Calculations with PBEsol in VASP 6.6.1 gave the distance to the site's neighbours and gap between filled and empty levels of the 9 point defects in crystals that contain oxygen shown below.

| crystal | crystal structure | defect | mean distance to neighbours (Å) | gap between filled and empty levels (eV) |
|---|---|---|---|---|
| Mg3Zn2O5 | Immm | 20% As | 2.6911 | 0.00 |
| NaAuO2 | Cmcm | Li-doped, cell of 32 atoms | 2.3966 | 0.98 |
| YTaO4 | C2/c | Mg-doped, cell of 24 atoms | 2.3351 | 0.00 |
| Cd2SnO4 | Pbam | Zn-doped, cell of 28 atoms | 2.2217 | 0.45 |
| MgZnCdO3 | Cm | 16.7% Ag | 2.1794 | 0.05 |
| MgTiB2O6 | R-3 | 25% Cu | 2.1073 | 0.00 |
| Y2Si2O7 | P2_1/m | Bi-doped, cell of 44 atoms | 2.1062 | 0.50 |
| Cd3TeO6 | P2_1/c | 8.33% N | 2.0127 | 0.30 |
| SiGeO4 | Cm | 25% B | 1.4628 | 0.10 |

The 3 crystals that contain magnesium have a mean gap between filled and empty levels of 0.02 eV, against 0.39 eV for the others. No clear relation between gap between filled and empty levels and distance to the site's neighbours is apparent in this table.